For 10 crystals of space group P-1, the band gap and mean nearest-neighbour distance were computed with rVV10, using the unnamed plane-wave code. The results are given in the table. No calculation was needed for the mean atomic mass, since it follows from the formula.

\begin{tabular}{lrrr}
\hline
crystal & mean atomic mass (u) & band gap (eV) & mean nearest-neighbour distance (Å) \\
\hline
H12C11S & 7.3 & 2.6 & 1.17 \\
ZnH14C14N2Cl2O & 10.7 & 1.8 & 1.24 \\
CdH14C14N2Cl2O & 12.0 & 1.9 & 1.26 \\
H5C9SClO & 11.6 & 1.2 & 1.28 \\
TeH5C9ClO & 17.2 & 0.8 & 1.30 \\
H2C8SNF3 & 13.4 & 2.2 & 1.31 \\
H6Se4C13 & 20.8 & 1.5 & 1.32 \\
C4S3N5 & 17.9 & 0.0 & 1.44 \\
H2Se6C7 & 37.3 & 0.7 & 1.51 \\
PdPtS4O10 & 36.9 & 0.5 & 1.62 \\
\hline
\end{tabular}

The mean nearest-neighbour distance and the mean atomic mass tend to go together in this table: a larger mean nearest-neighbour distance usually comes with a higher mean atomic mass. Compare H5C9SClO with CdH14C14N2Cl2O. Although H5C9SClO has the larger mean nearest-neighbour distance (1.28 Å versus 1.26 Å), its mean atomic mass of 11.6 u is lower than the 12.0 u of CdH14C14N2Cl2O. Of all the crystals listed, PdPtS4O10 has the largest mean nearest-neighbour distance, at 1.62 Å. The smallest value belongs to H12C11S, at 1.17 Å.